Mean nearest-neighbour distance and surface energy: values for films that contain copper

For each of 13 films that contain copper, the table records the mean nearest-neighbour distance and surface energy as calculated with PET-OMat-S in UPET 0.3.1.

| crystal | crystal structure | film | mean nearest-neighbour distance (Å) | surface energy (J/m²) |
|---|---|---|---|---|
| CoCuSiGe(010) | Pmc2_1 | 5.7 Å | 2.3410 | 1.3 |
| Cu3Se2(100) | P-42_1m | 9.4 Å | 2.3614 | 1.0 |
| Al3NiCu(11-20) | P3m1 | 8.1 Å | 2.4198 | 1.4 |
| NiCu2(010) | Immm | 7.2 Å | 2.4873 | 1.9 |
| CoCu2(001) | I4/mmm | 5.5 Å | 2.4884 | 1.6 |
| Al3NiCu2(10-10) | P-3m1 | 10.7 Å | 2.4910 | 1.3 |
| NiCu3Pt2(10-10) | P-3m1 | 9.3 Å | 2.5207 | 1.7 |
| Zn2NiCu(110) | Pmmm | 8.3 Å | 2.5271 | 1.2 |
| Cu3Au2(001) | C2/m | 5.6 Å | 2.5299 | 1.1 |
| MgAl2Cu(001) | Cmcm | 10.6 Å | 2.5405 | 1.4 |
| AlCu3(100) | Pmmn | 4.2 Å | 2.5851 | 1.3 |
| Nb2CoCuSn2(11-20) | P3m1 | 6.5 Å | 2.5905 | 1.4 |
| Zr2Cu(110) | C2/m | 12.0 Å | 2.6713 | 1.6 |

Within this set, knowing the surface energy of a crystal says little about its mean nearest-neighbour distance. In this table the largest mean nearest-neighbour distance belongs to Zr2Cu(110) (2.6713 Å) and the smallest to CoCuSiGe(010) (2.3410 Å).